For this part of the report we calculated the band gaps of 18 crystals that contain fluorine using PBE0 in VASP, and the results are collected in the table. All crystal structures come from an earlier relaxation with PBE+D3(BJ). The mean atomic mass column is simply worked out from each formula.

| crystal | mean atomic mass (u) | band gap (eV) |
|---|---|---|
| TiSnF8 (Cmmm) | 31.9 | 6.6 |
| SnF4 (P2/c) | 38.9 | 6.3 |
| SbI3ClF7 (P1) | 55.9 | 3.6 |
| TiCl2F2 (Cmmm) | 31.4 | 3.3 |
| AsF5 (I4/m) | 28.3 | 6.8 |
| YAgI2F2 (R3m) | 81.4 | 2.5 |
| SbI3Cl5F3 (P1) | 61.4 | 3.2 |
| GaH4NF4 (I4/mcm) | 16.4 | 8.2 |
| TiF4 (I4/mmm) | 24.8 | 5.7 |
| BiAsF10 (P4/m) | 39.5 | 4.9 |
| Br2Cl3F3 (Cm) | 40.4 | 3.6 |
| HgF2 (rutile) | 79.5 | 3.7 |
| ZrHfCl4F4 (P2) | 48.8 | 6.2 |
| SnF4 (I4/mmm) | 38.9 | 6.0 |
| NaYI2F2 (R3m) | 67.3 | 2.2 |
| MgF2 (rutile) | 20.8 | 10.0 |
| Ti3Br4Cl2F6 (C2/m) | 43.2 | 2.6 |
| CdF2 (rutile) | 50.1 | 5.7 |

Looking at the band gap, the two ends are MgF2 (10.0 eV) and NaYI2F2 (2.2 eV). In general, the band gap goes down as the mean atomic mass goes up, although not in every case. ZrHfCl4F4 and TiCl2F2 depart from this pattern. The mean atomic mass is higher for ZrHfCl4F4 (48.8 u) than for TiCl2F2 (31.4 u), yet the band gap of ZrHfCl4F4, at 6.2 eV, is larger than the 3.3 eV found for TiCl2F2. Likewise, for HgF2 and Ti3Br4Cl2F6 the mean atomic mass is higher for HgF2 (79.5 u against 43.2 u), but the band gap does not go along with it: 3.7 eV for HgF2 is larger than 2.6 eV for Ti3Br4Cl2F6. Although TiSnF8 and TiCl2F2 are very close in mean atomic mass, at 31.9 u and 31.4 u, their band gaps of 6.6 eV and 3.3 eV are far apart.

Keep in mind that these calculations cannot show whether every one of these crystals can be made. Some are only known on paper.